Values of work function and mean nearest-neighbour distance across films with (0001) faces

The table below holds the work function and mean nearest-neighbour distance of 12 films with (0001) faces, obtained from PBE calculations performed in VASP 6.6.1.

| crystal | crystal structure | film | work function (eV) | mean nearest-neighbour distance (Å) |
|---|---|---|---|---|
| Al2Tl3(0001) | – | 14 Å, Al at the surface | 3.99 | 3.166 |
| LuY(0001) | – | 11 Å, Y at the surface | 3.32 | 3.428 |
| Mn3Ge(0001) | P6_3/mmc | 8.3 Å | 4.54 | 2.510 |
| W3Mo(0001) | R-3m | 5.5 Å | 4.13 | 2.555 |
| Co3Ir(0001) | P6_3/mmc | 8.2 Å | 5.08 | 2.484 |
| RhRu(0001) | – | 9 Å, Rh at the surface | 5.11 | 2.631 |
| Fe2Co5(0001) | – | 14 Å, Fe at the surface | 4.89 | 2.469 |
| Ni(0001) | hcp | 12.3 Å | 5.07 | 2.474 |
| Tl(0001) | – | 14 Å, Tl at the surface | 3.49 | 3.455 |
| Ge4Br(0001) | – | 13 Å, H-capped, Br at the surface | 5.42 | 2.428 |
| In(0001) | – | 14 Å, In at the surface | 3.86 | 3.364 |
| Zr(0001) | hcp | 7.8 Å | 4.21 | 3.112 |

The largest mean nearest-neighbour distance belongs to Tl(0001) (3.455 Å), the smallest to Ge4Br(0001) (2.428 Å). Crystals with a larger mean nearest-neighbour distance tend to have a smaller work function. The trend does not hold for RhRu(0001) and Fe2Co5(0001). Although the mean nearest-neighbour distance of RhRu(0001) is larger (2.631 Å versus 2.469 Å), its work function, 5.11 eV, is larger than that of Fe2Co5(0001), 4.89 eV.